For 10 crystals of space group Amm2 we have calculated the mean nearest-neighbour distance and density with PBE, using VASP, and the results are collected in the following table.

\begin{tabular}{lrr}
\hline
crystal & mean nearest-neighbour distance (Å) & density (g/cm³) \\
\hline
LaScSb4 & 3.147 & 6.773 \\
La2Al4Ag3Au3 & 2.794 & 8.847 \\
K4Sb2O5 & 2.252 & 3.345 \\
Ge4Sn3Pb & 2.702 & 5.749 \\
K4BiSbO5 & 2.292 & 3.727 \\
MgZn & 2.867 & 3.988 \\
SrZr2SnO6 & 2.114 & 5.437 \\
AlGaIn6P8 & 2.573 & 5.223 \\
Ba3Mg2Hf3Bi10 & 3.117 & 9.239 \\
Al4BiP3 & 2.433 & 3.627 \\
\hline
\end{tabular}

- The density spans a range from 3.345 g/cm³ for K4Sb2O5 up to 9.239 g/cm³ for Ba3Mg2Hf3Bi10.
- On the whole, the mean nearest-neighbour distance is larger where the density is higher. This is a tendency, not a strict law.
- One departure from the rule is found in SrZr2SnO6, whose density of 5.437 g/cm³ is higher than the 3.627 g/cm³ of Al4BiP3, while its mean nearest-neighbour distance of 2.114 Å is smaller than the 2.433 Å of Al4BiP3.
- It is useful to split the table. The 3 crystals that contain oxygen average 4.170 g/cm³ in density, while the others average 6.207 g/cm³.

These calculations do not tell us whether every crystal listed can be made. Some of them have so far existed only on paper.